### Change in volume per atom and distance to the site's neighbours for a set of point defects in crystals that contain nitrogen

The table lists the change in volume per atom and distance to the site's neighbours of 10 point defects in crystals that contain nitrogen, calculated with CHGNet 0.3.0 in the chgnet package.

| crystal | crystal structure | defect | change in volume (%) | mean distance to neighbours (Å) |
|---|---|---|---|---|
| LiGe2N3 | Cmc2_1 | Sb-doped, cell of 36 atoms | 2.049 | 2.035 |
| Mg4Si2GeSnN8 | P1 | Ga-doped, cell of 32 atoms | 1.569 | 1.952 |
| Si2GeN4 | Pm | C-doped, cell of 28 atoms | 1.158 | 1.804 |
| HfN | rock salt | 6.25% Zr | 0.285 | 2.302 |
| ScGaIn2N4 | P3m1 | Sn-doped, cell of 32 atoms | 1.864 | 2.129 |
| ZrHfCN | R3m | 14.3% Bi | 1.963 | 2.485 |
| Ti2CN | R-3m | 7.14% Mo | 0.305 | 2.173 |
| TiN | rock salt | 12.5% Pd | 1.676 | 2.216 |
| Hf2CN4 | P-3m1 | Zr-doped, cell of 28 atoms | 0.450 | 2.144 |
| Zr3N2O3 | Cmc2_1 | 12.5% C | 0.627 | 2.220 |

The change in volume per atom ranges from 0.285 % for HfN with 6.25% Zr to 2.049 % for Sb-doped LiGe2N3. No clear link between change in volume per atom and distance to the site's neighbours appears in these data.